**Table of band gaps for crystals that contain indium**

For 13 crystals that contain indium, the band gaps were computed with r2SCAN, using VASP 6.6.1. The results are given in the table. Before these calculations, the structures were relaxed with a different method, PBE. The mean atomic mass is included for reference. It is fixed by the formula, not computed.

```json
[
  {"crystal": "VInO4 (Cmcm)", "band gap (eV)": 3.43, "mean atomic mass (u)": 38.3},
  {"crystal": "ScInO3 (P2/m)", "band gap (eV)": 1.96, "mean atomic mass (u)": 41.6},
  {"crystal": "ScIn2N3 (Cmc2_1)", "band gap (eV)": 1.81, "mean atomic mass (u)": 52.8},
  {"crystal": "Cs2RbInF6 (Fm-3m)", "band gap (eV)": 6.12, "mean atomic mass (u)": 58.0},
  {"crystal": "YIn2N3 (Immm)", "band gap (eV)": 0.75, "mean atomic mass (u)": 60.1},
  {"crystal": "AlIn3P4 (Pmm2)", "band gap (eV)": 1.43, "mean atomic mass (u)": 61.9},
  {"crystal": "AlGaIn2As3P (P3m1)", "band gap (eV)": 0.21, "mean atomic mass (u)": 72.8},
  {"crystal": "GaInSbAs (P3m1)", "band gap (eV)": 0.00, "mean atomic mass (u)": 95.3},
  {"crystal": "In2CuSn (P4/mmm)", "band gap (eV)": 0.00, "mean atomic mass (u)": 103.0},
  {"crystal": "InAuSe2 (P3m1)", "band gap (eV)": 0.00, "mean atomic mass (u)": 117.4},
  {"crystal": "In2AuPtGe2 (R-3m)", "band gap (eV)": 0.00, "mean atomic mass (u)": 127.8},
  {"crystal": "InAuSe (P4/mmm)", "band gap (eV)": 0.00, "mean atomic mass (u)": 130.3},
  {"crystal": "In2Ag3Bi2 (C2/m)", "band gap (eV)": 0.00, "mean atomic mass (u)": 138.7}
]
```

Crystals with a higher mean atomic mass mostly have a smaller band gap, though this is a tendency and not a strict rule. The trend does not hold for Cs2RbInF6 and ScInO3. The mean atomic mass is 58.0 u for Cs2RbInF6 and 41.6 u for ScInO3, while the band gap is 6.12 eV and 1.96 eV respectively, so the band gap of Cs2RbInF6 is larger.